# Table of crystals that contain bismuth with bulk modulus, transverse speed of sound and formation energy

Below are bulk modulus, transverse speed of sound and formation energy for 11 crystals that contain bismuth. All numbers come from our own SevenNet-l3i5 calculations in SevenNet.

| crystal | structure | bulk modulus (GPa) | transverse speed of sound (km/s) | formation energy (eV/atom) |
|---|---|---|---|---|
| LaAl2BiO6 | Fm-3m | 191.4 | 3.8 | -2.66 |
| FeRu2Bi | Heusler | 158.2 | 0.6 | 0.34 |
| GaBiO3 | P6_3/mmc | 148.7 | 2.4 | -1.45 |
| YBi3Se2O4 | Amm2 | 73.4 | 1.8 | -1.50 |
| ThBiSe | P4/nmm | 73.2 | 1.3 | -1.07 |
| CaSnBi2O6 | R-3 | 72.7 | 2.4 | -1.72 |
| RbBiF4 | R-3m | 42.2 | 1.8 | -2.63 |
| KBiF4 | R-3m | 41.8 | 2.0 | -2.65 |
| AlIn3Bi2P2 | R3m | 40.4 | 1.4 | -0.03 |
| GaInBi2 | P4_2/nmc | 27.7 | 0.6 | 0.05 |
| BiSbTe3 | Cc | 15.7 | 0.9 | -0.09 |

The formation energy is highest for FeRu2Bi (0.34 eV/atom) and lowest for LaAl2BiO6 (-2.66 eV/atom). We see a general tendency for a higher transverse speed of sound to go with a lower formation energy. Compare GaBiO3 with RbBiF4: the transverse speed of sound of GaBiO3 is higher (2.4 km/s against 1.8 km/s), and still its formation energy is higher, at -1.45 eV/atom against -2.63 eV/atom.